Calculated formation energy, volume per atom and Fermi velocity of crystals that contain ruthenium

The following table contains formation energy, volume per atom and Fermi velocity for 9 crystals that contain ruthenium. The values were calculated with SIESTA at the vdW-DF-cx level.

| crystal | structure | formation energy (eV/atom) | volume per atom (Å³) | mean Fermi velocity (×10⁵ m/s) |
|---|---|---|---|---|
| V2MnRu | P4/mmm | −0.30 | 12.42 | 3.0 |
| Al2CoRu | P4/mmm | −0.61 | 12.56 | 4.0 |
| Al2RhRu | P4/mmm | −0.87 | 13.37 | 5.8 |
| CoRuSi | half-Heusler | −0.01 | 13.66 | 2.3 |
| RuMo | WC type | 0.06 | 14.47 | 5.1 |
| RuMo | P-3m1 | 0.12 | 14.57 | 4.4 |
| RuMo2 | I4/mmm | 0.12 | 14.93 | 6.1 |
| InCuAgRu | Pmmm | 0.19 | 15.54 | 3.3 |
| TaRuWMo | F-43m | −0.09 | 15.60 | 4.0 |

The Fermi velocity ranges from 2.3 ×10⁵ m/s for CoRuSi to 6.1 ×10⁵ m/s for RuMo2. Within this set of crystals, the Fermi velocity shows no evident dependence on the volume per atom. When the 4 crystals that contain molybdenum are taken separately, their mean Fermi velocity is 4.9 ×10⁵ m/s, against 3.7 ×10⁵ m/s for all others.